The table lists the maximum zone-centre phonon frequency without LO shift and estimated Vickers hardness of 9 crystals that contain aluminium. All values were calculated with PET-OMAD-S+D3(BJ) in UPET 0.3.1.

```
crystal,"max. phonon at Γ, no LO shift (cm⁻¹)",estimated Vickers hardness (GPa)
Al5InP6 (Cm),453,5.9
Al5As2P3 (I-4m2),470,5.9
Al5GaP4N2 (Cm),675,7.8
Al5GaAs2P4 (Cm),448,5.9
Al4GaP5 (Imm2),455,6.5
Al3In2As5 (Imm2),361,4.5
Al5SbAs2P2 (I-4m2),442,5.3
AlAs (wurtzite),365,5.1
AlGa5N6 (Cm),727,15.6
```

The highest maximum zone-centre phonon frequency without LO shift belongs to AlGa5N6, at 727 cm⁻¹. The lowest maximum zone-centre phonon frequency without LO shift belongs to Al3In2As5, at 361 cm⁻¹. In most cases a higher estimated Vickers hardness goes with a higher maximum zone-centre phonon frequency without LO shift. This is a tendency, not a law. Compare Al4GaP5 and Al5As2P3. The estimated Vickers hardness of Al4GaP5 is higher: 6.5 GPa against 5.9 GPa. But its maximum zone-centre phonon frequency without LO shift is lower: 455 cm⁻¹ against 470 cm⁻¹. Crystals that contain arsenic: 5 entries, mean maximum zone-centre phonon frequency without LO shift 417 cm⁻¹. All others: mean maximum zone-centre phonon frequency without LO shift 578 cm⁻¹.